# Crystals that contain palladium and their mean nearest-neighbour distance and product of resistivity and mean free path

For this table we took 7 crystals that contain palladium and ran PBE calculations in VASP to get their mean nearest-neighbour distance and product of resistivity and mean free path.

```json
[
  {"crystal": "CoNi2Pd (R3m)", "mean nearest-neighbour distance (Å)": 2.5032, "resistivity × mean free path (×10⁻¹⁶ Ω m²)": 5.9},
  {"crystal": "CuPd (P4/nmm)", "mean nearest-neighbour distance (Å)": 2.5782, "resistivity × mean free path (×10⁻¹⁶ Ω m²)": 8.6},
  {"crystal": "CuPd (P4/mmm)", "mean nearest-neighbour distance (Å)": 2.5960, "resistivity × mean free path (×10⁻¹⁶ Ω m²)": 8.8},
  {"crystal": "CoPd (WC type)", "mean nearest-neighbour distance (Å)": 2.6386, "resistivity × mean free path (×10⁻¹⁶ Ω m²)": 7.1},
  {"crystal": "AgPd (Pmmm)", "mean nearest-neighbour distance (Å)": 2.7978, "resistivity × mean free path (×10⁻¹⁶ Ω m²)": 11.1},
  {"crystal": "AgPd (Pmmn)", "mean nearest-neighbour distance (Å)": 2.8043, "resistivity × mean free path (×10⁻¹⁶ Ω m²)": 12.3},
  {"crystal": "ScInPd2 (Heusler)", "mean nearest-neighbour distance (Å)": 2.8530, "resistivity × mean free path (×10⁻¹⁶ Ω m²)": 10.1}
]
```

ScInPd2 stood out with the largest mean nearest-neighbour distance of the set, 2.8530 Å, and CoNi2Pd with the smallest mean nearest-neighbour distance, 2.5032 Å. On the whole, mean nearest-neighbour distance and product of resistivity and mean free path moved together here. Where the mean nearest-neighbour distance was larger, the product of resistivity and mean free path was mostly larger. One exception was CoPd against CuPd (P4/nmm). CoPd had the larger mean nearest-neighbour distance (2.6386 Å against 2.5782 Å), yet its product of resistivity and mean free path was smaller, 7.1 ×10⁻¹⁶ Ω m² against 8.6 ×10⁻¹⁶ Ω m².